**Computed density of states near the Fermi level, substitution energy and change in volume per atom across zinc-doped crystals that contain indium**

Here we collect 11 zinc-doped crystals that contain indium and their density of states near the Fermi level, substitution energy and change in volume per atom. Every value was calculated with PBEsol, using VASP.

\begin{tabular}{lrrrrr}
\hline
crystal & crystal structure & defect & DOS within 0.4 eV of the Fermi level (states/eV per atom) & substitution energy (eV) & change in volume (\%) \\
\hline
GaInPt & half-Heusler & Zn-doped, cell of 24 atoms & 0.423 & 0.2 & -1.4 \\
Zr2InN & P6\_3/mmc & Zn-doped, cell of 32 atoms & 0.389 & 0.6 & -0.7 \\
Nb3In & Pm-3n & Zn-doped, cell of 32 atoms & 1.293 & 0.2 & -1.0 \\
InB2As2P & P3m1 & Zn-doped, cell of 24 atoms & 0.125 & -0.4 & 3.6 \\
In & I4/mmm & Zn-doped, cell of 27 atoms & 0.429 & 0.4 & -1.7 \\
Sc3In & Cu3Au type & Zn-doped, cell of 32 atoms & 1.406 & 0.8 & -1.0 \\
Al2In2PN3 & Pmm2 & Zn-doped, cell of 32 atoms & 0.092 & 1.3 & -0.1 \\
LiInO & P4/mmm & Zn-doped, −1.5\% biaxial strain in the (001) plane, cell of 24 atoms & 0.172 & -0.1 & 0.4 \\
InPt5P & P4/mmm & Zn-doped, cell of 28 atoms & 0.249 & 0.1 & -1.2 \\
InAg3 & Cmmm & Zn-doped, +0.5\% biaxial strain in the (110) plane, cell of 32 atoms & 0.293 & 0.2 & -0.2 \\
In2Pt & antifluorite & Zn-doped, cell of 24 atoms & 0.406 & 0.4 & -1.3 \\
\hline
\end{tabular}

On the whole, the change in volume per atom and the density of states near the Fermi level move in opposite directions: a larger change in volume per atom tends to come with a lower density of states near the Fermi level. Zn-doped Sc3In and Zn-doped GaInPt go the other way. Although the change in volume per atom of Zn-doped Sc3In (−1.0 %) is larger than that of Zn-doped GaInPt (−1.4 %), the density of states near the Fermi level of Zn-doped Sc3In (1.406 states/eV per atom) is higher than that of Zn-doped GaInPt (0.423 states/eV per atom). The mean change in volume per atom is 0.8 % for the 3 crystals that contain phosphorus and −0.9 % for all other crystals in the table.